For 9 crystals of space group I-4, we compute the volume per atom and density with PBE, using GPAW 26.7.0, and collect the results in the table below. The mean atomic mass does not come from the calculations. It follows directly from the chemical formula.

| crystal | volume per atom (Å³) | mean atomic mass (u) | density (g/cm³) |
|---|---|---|---|
| BaSrHfSnO6 | 14.31 | 61.81 | 7.17 |
| ZrHfTiGeO8 | 10.80 | 43.18 | 6.64 |
| GaInCu2Te4 | 29.64 | 102.75 | 5.76 |
| LiIn2AgTe4 | 34.37 | 106.86 | 5.16 |
| LiIn2AgSe4 | 27.99 | 82.54 | 4.90 |
| ScAl2InN4 | 12.77 | 33.72 | 4.39 |
| LiIn2AgS4 | 24.31 | 59.09 | 4.04 |
| Al2HgS4 | 23.46 | 54.68 | 3.87 |
| Li2ZnSnS4 | 21.92 | 40.78 | 3.09 |

The largest volume per atom we find is that of LiIn2AgTe4, 34.37 Å³, and the smallest volume per atom is that of ZrHfTiGeO8, 10.80 Å³. The mean atomic mass and the volume per atom mostly rise together: a higher mean atomic mass usually comes with a larger volume per atom. Compared with Al2HgS4, BaSrHfSnO6 goes against the trend. It has a higher mean atomic mass, 61.81 u instead of 54.68 u, and still its volume per atom of 14.31 Å³ is smaller than the 23.46 Å³ of Al2HgS4. We see a steady rise of the volume per atom along LiIn2AgS4 24.31 Å³, LiIn2AgSe4 27.99 Å³, LiIn2AgTe4 34.37 Å³, where each step swaps one element for the next heavier member of its group. The mean volume per atom is 28.89 Å³ for the 3 crystals that contain silver, compared with 18.82 Å³ for the rest of the table.